**Calculated electron affinity, ionisation energy and band gap for films with (010) faces**

Calculations with LDA in VASP provide the electron affinity, ionisation energy and band gap of 12 films with (010) faces, which are given in the table below. All structures were first relaxed with PBEsol, and the calculations were then performed on them.

\begin{tabular}{lrrrrr}
\hline
crystal & crystal structure & film & electron affinity (eV) & ionisation energy (eV) & band gap (eV) \\
\hline
K2PdO2(010) & Immm & 10.5 Å & 2.2 & 2.356 & 0.15 \\
Al4SbAs2P(010) & Cm & 6.1 Å & 5.3 & 5.456 & 0.15 \\
Hg6Te5Se(010) & Cm & 13.7 Å & 4.9 & 5.045 & 0.17 \\
Ge2SnTe2Se(010) & Cm & 8.3 Å & 4.4 & 4.723 & 0.28 \\
Ta2O5(010) & Cmmm & 13.0 Å & 5.1 & 5.935 & 0.83 \\
Si2GeC(010) & Cm & 3.4 Å & 4.3 & 5.097 & 0.83 \\
Al3InN4(010) & Cm & 8.0 Å & 4.2 & 5.741 & 1.59 \\
AlAgSeS(010) & Cc & 8.2 Å & 4.2 & 5.968 & 1.74 \\
ZnBe2CdTe3Se(010) & Cm & 10.3 Å & 3.8 & 5.682 & 1.88 \\
TaVO5(010) & P2\_1/m & 5.6 Å & 5.2 & 7.228 & 2.01 \\
Li2TaNbO6(010) & Amm2 & 13.1 Å & 4.7 & 7.997 & 3.33 \\
ZrHfO4(010) & Pc & 15.7 Å & 4.0 & 7.613 & 3.62 \\
\hline
\end{tabular}

The ionisation energy ranges from 2.356 eV for K2PdO2(010) to 7.997 eV for Li2TaNbO6(010). In general, a larger band gap goes together with a higher ionisation energy. Not every pair follows this pattern. For Ge2SnTe2Se(010) the band gap is 0.28 eV and for Al4SbAs2P(010) it is 0.15 eV, so Ge2SnTe2Se(010) has the larger band gap, yet the ionisation energy of Ge2SnTe2Se(010), 4.723 eV, is lower than the 5.456 eV of Al4SbAs2P(010). Separating the 3 crystals that contain tantalum from the others gives mean ionisation energies of 7.053 eV and 5.298 eV, respectively.